The table gives basal-plane thermal expansion coefficient at 300 K, shear modulus, mean nearest-neighbour distance and maximum zone-centre phonon frequency without LO shift for 9 crystals that contain carbon, calculated with PET-OMAD-S in UPET 0.3.1.

| crystal | structure | basal-plane thermal expansion coefficient at 300 K (×10⁻⁶/K) | shear modulus (GPa) | mean nearest-neighbour distance (Å) | max. phonon at Γ, no LO shift (cm⁻¹) |
|---|---|---|---|---|---|
| WC | WC type | 3.8 | 257 | 2.19 | 637 |
| TaC | WC type | 5.7 | 129 | 2.26 | 480 |
| Hf2TiC3 | P-3m1 | 5.9 | 168 | 2.24 | 668 |
| HfTaC2 | P4/mmm | 6.3 | 168 | 2.25 | 633 |
| HfTaCN | P4/mmm | 6.9 | 152 | 2.23 | 606 |
| VMoC2 | P-3m1 | 7.9 | 217 | 2.12 | 679 |
| CdCN2 | R-3m | 8.2 | 22 | 1.52 | 2031 |
| LaC2 | I4/mmm | 24.7 | 42 | 1.75 | 1610 |
| Rb2PtC2 | P-3m1 | 35.2 | 18 | 2.15 | 1784 |

The smallest basal-plane thermal expansion coefficient at 300 K is that of WC, 3.8 ×10⁻⁶/K. The largest is that of Rb2PtC2, 35.2 ×10⁻⁶/K. As a rule, though with exceptions, a crystal with a higher maximum zone-centre phonon frequency without LO shift here also has a larger basal-plane thermal expansion coefficient at 300 K. WC goes against this. Its maximum zone-centre phonon frequency without LO shift is higher than that of HfTaCN (637 cm⁻¹ against 606 cm⁻¹), yet its basal-plane thermal expansion coefficient at 300 K is smaller (3.8 ×10⁻⁶/K against 6.9 ×10⁻⁶/K).